Calculations with PET-OMat-S in UPET supplied the mean nearest-neighbour distances for the 12 crystals that contain platinum listed here. The column for mean atomic mass stands apart from the others, since it is obtained from the formula alone.

| crystal | mean atomic mass (u) | mean nearest-neighbour distance (Å) |
|---|---|---|
| Zr2FePt3 (R-3m) | 137 | 2.7005 |
| CuPtSn2 (Pnnm) | 124 | 2.6599 |
| PtRu11 (Pmm2) | 109 | 2.6435 |
| Al8Ag2PtRu (C2) | 61 | 2.6226 |
| Ni3PtGe4 (Cmmm) | 83 | 2.5941 |
| ZrPtSi2 (Pmn2_1) | 86 | 2.5881 |
| Al3NiPtIr (P4mm) | 88 | 2.5735 |
| Fe3Ni3Pt2 (P4mm) | 92 | 2.5652 |
| Pt2Sb2PCl (P2_1) | 117 | 2.5367 |
| Ni2Pt4Ge3 (Amm2) | 124 | 2.4707 |
| PtSe (P4_2/m) | 137 | 2.4592 |
| NiPt6IrSi8 (Cm) | 103 | 2.4002 |

The mean atomic mass does not appear to follow the mean nearest-neighbour distance in any recognisable way here.